Calculated with WC in FLEUR MaX-R8.1, the net spin moment per atom, Fermi velocity and degree of spin polarisation near the Fermi level of 9 crystals of the Cu3Au type are collected in the table below. Relaxation of the crystal structures had been done beforehand with r2SCAN. The mean atomic mass is not a calculated result but follows from the formula.

```
crystal  net moment per atom (μB)  mean Fermi velocity (×10⁵ m/s)  mean atomic mass (u)  degree of spin polarisation (%)
Mn3Ge                       1.751                           1.364                  59.4                             53.5
V3Zn                        0.186                           2.417                  54.6                              4.8
Ni3Pt                       0.595                           2.544                  92.8                             62.5
Co3Pt                       1.412                           3.226                  93.0                             68.9
MnCu3                       0.985                           3.375                  61.4                             65.0
VAg3                        0.873                           3.568                  93.6                             34.3
MnPt3                       1.050                           3.915                 160.0                             25.8
MnAg3                       1.074                           5.764                  94.6                             47.2
MnAu3                       1.101                           6.008                 161.5                             42.1
```

Where the mean atomic mass is higher, the Fermi velocity is usually higher too. The tendency does not hold for Mn3Ge and V3Zn. Of the two, Mn3Ge has the higher mean atomic mass (59.4 u against 54.6 u), while its Fermi velocity is lower: 1.364 ×10⁵ m/s against 2.417 ×10⁵ m/s. Among these crystals, MnAu3 has the highest Fermi velocity, at 6.008 ×10⁵ m/s, while Mn3Ge has the lowest, at 1.364 ×10⁵ m/s.